### A table of crystals of space group R3 and their maximum zone-centre phonon frequency without LO shift, formation energy and transverse speed of sound

We calculated the maximum zone-centre phonon frequency without LO shift, formation energy and transverse speed of sound of 19 crystals of space group R3. The method was MACE-MPA-0, and the program was MACE. The results fill the table below. The mean atomic mass is simply worked out from the chemical formula, not from the calculations.

```
crystal,"max. phonon at Γ, no LO shift (cm⁻¹)",mean atomic mass (u),formation energy (eV/atom),transverse speed of sound (km/s)
ScAl2InO6,668.75,30.97,-2.88,4.3
Mg2NbGeO6,618.85,31.01,-2.44,3.7
LaAl3O6,740.79,31.59,-3.17,4.3
Sc2AlInO6,633.94,32.77,-3.02,4.2
Si5Ge2SnC4,601.44,37.70,0.25,3.4
MgSc2HfO6,649.78,38.87,-3.50,3.8
Cu4SiGeSn2O12,648.11,39.22,-1.36,3.0
Nb2GeO6,902.00,39.38,-2.39,2.7
FeCo3Si4,410.81,43.12,-0.61,4.5
Y3Sc2In3O12,619.27,44.65,-2.93,3.4
LaScRu2O6,501.25,48.20,-2.20,2.3
TiAlBi2O6,593.66,58.88,-2.20,2.3
AlCo4Ge3,356.71,60.08,-0.31,3.3
ZnSiBi2O6,680.73,60.74,-1.79,1.7
LiAuIr2O6,534.06,68.43,-0.75,2.1
GaInBi2O6,547.82,69.85,-1.51,2.3
Pd3RuSi3Ge,278.96,72.15,-0.45,2.4
MnSnSe3,192.08,82.11,-0.39,1.7
Ga2InSb3,199.86,103.26,-0.14,2.1
```

The formation energy ranges from -3.50 eV/atom for MgSc2HfO6 up to 0.25 eV/atom for Si5Ge2SnC4. As a rule, the formation energy goes down as the maximum zone-centre phonon frequency without LO shift goes up. It is a tendency, not a law.

Si5Ge2SnC4 and FeCo3Si4 go against the trend. The maximum zone-centre phonon frequency without LO shift is 601.44 cm⁻¹ for Si5Ge2SnC4 and 410.81 cm⁻¹ for FeCo3Si4. But the formation energy is 0.25 eV/atom for Si5Ge2SnC4 and -0.61 eV/atom for FeCo3Si4, so it is higher for Si5Ge2SnC4. Split the table in two. The 13 crystals that contain oxygen average -2.32 eV/atom in formation energy, the rest -0.28 eV/atom. Compare Si5Ge2SnC4 and TiAlBi2O6. Their maximum zone-centre phonon frequency without LO shift barely differs: 601.44 cm⁻¹ against 593.66 cm⁻¹. Their formation energy does: 0.25 eV/atom against -2.20 eV/atom.